Worked example: formation energy, volume per atom and maximum atomic spin moment for crystals of space group I4/mcm

This exercise uses calculated data for 13 crystals of space group I4/mcm. The table gives formation energy, volume per atom and maximum atomic spin moment, obtained with PBE in VASP. One column is not a calculated result. The mean atomic mass follows from the formula of each crystal.

```json
[
  {"crystal": "YCr9Si4", "formation energy (eV/atom)": -0.21, "volume per atom (Å³)": 13.4, "max. spin moment of an atom (μB)": 0.0, "mean atomic mass (u)": 48},
  {"crystal": "Nb8VRu4Sn", "formation energy (eV/atom)": -0.13, "volume per atom (Å³)": 17.2, "max. spin moment of an atom (μB)": 0.0, "mean atomic mass (u)": 94},
  {"crystal": "V9Ni2Ru2Ge", "formation energy (eV/atom)": -0.20, "volume per atom (Å³)": 13.3, "max. spin moment of an atom (μB)": 0.0, "mean atomic mass (u)": 61},
  {"crystal": "V5Si2Ge", "formation energy (eV/atom)": -0.49, "volume per atom (Å³)": 13.5, "max. spin moment of an atom (μB)": 0.0, "mean atomic mass (u)": 48},
  {"crystal": "Nb4NiSi3", "formation energy (eV/atom)": -0.63, "volume per atom (Å³)": 15.2, "max. spin moment of an atom (μB)": 0.0, "mean atomic mass (u)": 64},
  {"crystal": "Co3GeB", "formation energy (eV/atom)": -0.14, "volume per atom (Å³)": 10.8, "max. spin moment of an atom (μB)": 0.8, "mean atomic mass (u)": 52},
  {"crystal": "YCo9Si4", "formation energy (eV/atom)": -0.49, "volume per atom (Å³)": 12.1, "max. spin moment of an atom (μB)": 0.9, "mean atomic mass (u)": 52},
  {"crystal": "Ca5CdCo2", "formation energy (eV/atom)": 0.00, "volume per atom (Å³)": 28.1, "max. spin moment of an atom (μB)": 1.2, "mean atomic mass (u)": 54},
  {"crystal": "Hf4Nb5Fe4Sn", "formation energy (eV/atom)": -0.10, "volume per atom (Å³)": 17.4, "max. spin moment of an atom (μB)": 1.3, "mean atomic mass (u)": 109},
  {"crystal": "BaCo4Cu5Ge4", "formation energy (eV/atom)": -0.10, "volume per atom (Å³)": 14.7, "max. spin moment of an atom (μB)": 1.5, "mean atomic mass (u)": 70},
  {"crystal": "Fe4NiB2As", "formation energy (eV/atom)": -0.22, "volume per atom (Å³)": 10.0, "max. spin moment of an atom (μB)": 1.7, "mean atomic mass (u)": 47},
  {"crystal": "MgMnO3", "formation energy (eV/atom)": -1.95, "volume per atom (Å³)": 9.7, "max. spin moment of an atom (μB)": 2.5, "mean atomic mass (u)": 25},
  {"crystal": "CaMnSe3", "formation energy (eV/atom)": -0.90, "volume per atom (Å³)": 22.4, "max. spin moment of an atom (μB)": 3.0, "mean atomic mass (u)": 66}
]
```

Plotting the formation energy against the maximum atomic spin moment would give a scattered picture. In this table the two show no clear connection.